# Results for point defects in crystals that contain indium: change in volume per atom and distance to the site's neighbours

This table covers 8 point defects in crystals that contain indium. For each it gives change in volume per atom and distance to the site's neighbours, as calculated with GFN1-xTB using tblite 0.8.0.

| crystal | crystal structure | defect | change in volume (%) | mean distance to neighbours (Å) |
|---|---|---|---|---|
| In5As4P | Cm | 20% Zn | −2.11 | 2.52 |
| Al2GaInP4 | P-4m2 | 6.25% Bi | 3.23 | 2.63 |
| InAs | zinc blende | Ru-doped, cell of 32 atoms | −1.94 | 2.34 |
| GaInP2 | P3m1 | 16.7% Cd | 2.33 | 2.68 |
| AlGa2InAs4 | R3m | Sb-doped, cell of 32 atoms | 0.96 | 2.62 |
| In4As3P | P-4m2 | Be-doped, cell of 32 atoms | −3.70 | 2.26 |
| AlGaInP3 | P3m1 | Pb-doped, cell of 24 atoms | 1.85 | 2.67 |
| Al2GaIn2P5 | R3m | Sb-doped, cell of 30 atoms | 0.54 | 2.63 |

In general, the larger the change in volume per atom, the larger the distance to the site's neighbours. Al2GaInP4 with 6.25% Bi and Pb-doped AlGaInP3 go against this. The change in volume per atom of Al2GaInP4 with 6.25% Bi is larger, 3.23 % against 1.85 %. Yet its distance to the site's neighbours is smaller, 2.63 Å against 2.67 Å. Crystals that contain gallium, 5 of them, have a mean change in volume per atom of 1.78 %. The remaining ones have a mean of −2.58 %.